For 12 gallium-doped crystals, distance to the site's neighbours and change in volume per atom were computed at the MACE-MPA-0+D3(BJ) level with MACE, as listed below.

| crystal | crystal structure | defect | mean distance to neighbours (Å) | change in volume (%) |
|---|---|---|---|---|
| MgH2 | rutile | Ga-doped, cell of 48 atoms | 1.815 | -0.710 |
| ZnCu2O4 | I4_1/amd | Ga-doped, cell of 28 atoms | 1.890 | -0.420 |
| Si3Ge3N8 | R3 | Ga-doped, cell of 28 atoms | 1.895 | -0.142 |
| SiO2 | P4_2/mnm | Ga-doped, cell of 24 atoms | 1.924 | 2.692 |
| GeO2 | P4_2/mnm | Ga-doped, cell of 24 atoms | 1.958 | 0.458 |
| ZnSiO3 | R32 | Ga-doped, cell of 40 atoms | 1.992 | 1.716 |
| TiZnO3 | R3c | Ga-doped, cell of 40 atoms | 2.023 | -0.534 |
| Mg2ZnO3 | P-3m1 | Ga-doped, cell of 24 atoms | 2.158 | 0.940 |
| SiGe | R-3m | Ga-doped, cell of 28 atoms | 2.409 | 0.515 |
| CdGeAs2 | I-42d | Ga-doped, cell of 32 atoms | 2.451 | 0.116 |
| HfS2 | CdI2 type | Ga-doped, cell of 27 atoms | 2.506 | -1.785 |
| Hg5Te2Se2S | Cm | Ga-doped, cell of 30 atoms | 2.531 | -0.810 |

Knowing the distance to the site's neighbours of an entry says little about its change in volume per atom in this table.